## Computed volume per atom, band gap and density of crystals of space group C2/c

SIESTA 5.4.2 was used to compute the volume per atom, band gap and density of 7 crystals of space group C2/c with vdW-DF-cx. The table collects the results. The mean atomic mass is bookkeeping. It follows from the formula of each crystal.

```
crystal   mean atomic mass (u)  volume per atom (Å³)  band gap (eV)  density (g/cm³)
NaSi                      25.5                  23.6          1.091            1.793
Ta2O5                     63.1                  11.9          3.075            8.826
ZrTa2C3                   81.5                  11.6          0.000           11.710
HfTaMoC3                  81.9                  11.2          0.000           12.171
CF4                       17.6                  12.7         10.700            2.301
ZrMo2O8                   37.4                  13.0          2.778            4.769
SnF4                      38.9                  11.5          2.079            5.603
```

NaSi has the largest volume per atom in the table, at 23.6 Å³. HfTaMoC3 has the smallest, at 11.2 Å³. There is a clear trend. A larger volume per atom tends to come with a lower density. A few crystals may break it. Ta2O5 and SnF4 go against the trend. The volume per atom is 11.9 Å³ for Ta2O5 and 11.5 Å³ for SnF4. But the density is 8.826 g/cm³ for Ta2O5 and 5.603 g/cm³ for SnF4, so it is higher for Ta2O5. The mean atomic mass of Ta2O5 is 63.1 u. For SnF4 it is 38.9 u. This is why Ta2O5 ends up denser than SnF4, even though each of its atoms has more room. ZrTa2C3 and SnF4 have nearly the same volume per atom, 11.6 Å³ and 11.5 Å³. Their density differs clearly, though: 11.710 g/cm³ against 5.603 g/cm³.